**Computed maximum atomic spin moment and outward shift of the neighbours of cadmium vacancies in crystals that contain oxygen**

For 7 cadmium vacancies in crystals that contain oxygen, we calculated the maximum atomic spin moment and outward shift of the neighbours with PBE, using the unnamed code. The results are given below.

```json
[
  {"crystal": "MgZn3Cd2O6", "crystal structure": "Cm", "defect": "Cd vacancy (site 1 of 2), cell of 35 atoms", "max. spin moment of an atom (μB)": 0.300, "mean outward shift of neighbours (Å)": 0.07},
  {"crystal": "MgZnCdO3", "crystal structure": "P3m1", "defect": "Cd vacancy, cell of 23 atoms", "max. spin moment of an atom (μB)": 0.245, "mean outward shift of neighbours (Å)": 0.10},
  {"crystal": "In2CdO4", "crystal structure": "spinel", "defect": "Cd vacancy, cell of 27 atoms", "max. spin moment of an atom (μB)": 0.436, "mean outward shift of neighbours (Å)": 0.13},
  {"crystal": "ScInCdO4", "crystal structure": "R3m", "defect": "Cd vacancy, cell of 27 atoms", "max. spin moment of an atom (μB)": 0.441, "mean outward shift of neighbours (Å)": 0.15},
  {"crystal": "Cd2SnO4", "crystal structure": "Pbam", "defect": "Cd vacancy, cell of 27 atoms", "max. spin moment of an atom (μB)": 0.256, "mean outward shift of neighbours (Å)": 0.15},
  {"crystal": "ZnCdO2", "crystal structure": "Cm", "defect": "Cd vacancy, +3% biaxial strain in the (10-10) plane, cell of 35 atoms", "max. spin moment of an atom (μB)": 0.277, "mean outward shift of neighbours (Å)": 0.15},
  {"crystal": "ZnCd3O4", "crystal structure": "P-43m", "defect": "Cd vacancy, cell of 31 atoms", "max. spin moment of an atom (μB)": 0.248, "mean outward shift of neighbours (Å)": 0.19}
]
```

Ordering the crystals by outward shift of the neighbours does not produce a recognizable trend in the maximum atomic spin moment. The Cd vacancy in ZnCd3O4 has the largest outward shift of the neighbours in the table, and the Cd vacancy in MgZn3Cd2O6 has the smallest outward shift of the neighbours.